### Computed maximum shift of a host atom, defect formation energy and density of states near the Fermi level for a set of point defects in crystals that contain selenium

For 16 point defects in crystals that contain selenium, the maximum shift of a host atom, defect formation energy and density of states near the Fermi level were calculated with PBE using the unnamed plane-wave code, and the results are collected in the following table.

| crystal | crystal structure | defect | max. shift of a host atom (Å) | defect formation energy (eV) | DOS within 0.4 eV of the Fermi level (states/eV per atom) |
|---|---|---|---|---|---|
| TaSe2 | – | Se vacancy, sheet, cell of 35 atoms | 0.49 | 1.48 | 0.337 |
| Mg4P2Se | P4/mmm | P-on-Se antisite, cell of 28 atoms | 0.11 | 1.71 | 0.486 |
| TaMoSe4 | – | Mo vacancy, sheet, cell of 35 atoms | 0.24 | 4.29 | 0.521 |
| FeCuIr4Se8 | F-43m | Se vacancy (next to 1 Cu and 3 Ir), cell of 27 atoms | 0.53 | 2.70 | 0.509 |
| Ti5Se4 | I4/m | Se interstitial, cell of 28 atoms | 1.58 | 5.28 | 0.737 |
| Cu6SeS5 | P3m1 | Cu vacancy (site 1 of 6), cell of 35 atoms | 0.12 | 0.42 | 0.400 |
| In2TeSe | P4/mmm | Se interstitial, cell of 33 atoms | 0.59 | 0.64 | 0.404 |
| Cu3Se2 | P-42_1m | O interstitial, cell of 31 atoms | 0.48 | 0.08 | 0.547 |
| TaWSe4 | – | Se vacancy (next to 1 Ta and 2 W), sheet, cell of 35 atoms | 0.24 | 2.87 | 0.467 |
| ScGa2InSe6 | P-3m1 | Se vacancy (next to 1 Ga and 3 In), cell of 39 atoms | 1.71 | 0.82 | 0.295 |
| Ge2TeSe2S | – | Te-on-S antisite, sheet, cell of 36 atoms | 0.14 | 0.50 | 0.414 |
| Ti5TlSe8 | C2/m | Ti vacancy (site 2 of 3), cell of 27 atoms | 0.72 | 2.24 | 0.604 |
| AgSe | zinc blende | Se vacancy, cell of 31 atoms | 0.64 | 0.04 | 0.805 |
| TaSn2Se3S3 | – | Se vacancy (site 1 of 3), sheet, cell of 26 atoms | 0.66 | 1.15 | 0.244 |
| MnNi6Se8 | Fm-3m | Se vacancy (6-fold site), cell of 29 atoms | 0.08 | 1.58 | 0.772 |
| Cd2SnSe3 | P-3m1 | Se-on-Sn antisite, cell of 24 atoms | 0.42 | 1.72 | 0.121 |

At 0.805 states/eV per atom, the density of states near the Fermi level of the Se vacancy in AgSe is highest among these crystals, and at 0.121 states/eV per atom, that of the Se-on-Sn antisite in Cd2SnSe3 is lowest. Here the density of states near the Fermi level varies without any evident dependence on the defect formation energy. The defect formation energy is nearly identical for the P-on-Se antisite in Mg4P2Se and the Se-on-Sn antisite in Cd2SnSe3, at 1.71 eV and 1.72 eV, but their density of states near the Fermi level differs markedly, being 0.486 states/eV per atom and 0.121 states/eV per atom respectively. The energies listed are for neutral defects, where atoms are exchanged with the pure elements.